Here we look at 7 crystals that contain aluminium. Their formation energy and Fermi velocity, given in the table, come from calculations with r2SCAN carried out in GPAW.

```
crystal	structure	formation energy (eV/atom)	mean Fermi velocity (×10⁵ m/s)
AlW	Cmme	0.09	4.874
MgAlAg2	Heusler	-0.16	13.726
TiAl	CsCl type	-0.31	3.162
AlCu2Pt	Heusler	-0.37	10.845
Al2CuPt	P4mm	-0.38	8.442
Al2Au	antifluorite	-0.48	11.309
TiAlRu2	P4/mmm	-0.82	3.950
```

Of all the crystals in the table, AlW has the highest formation energy, 0.09 eV/atom, and TiAlRu2 the lowest, -0.82 eV/atom. In this set of crystals, knowing the formation energy tells us little about the Fermi velocity.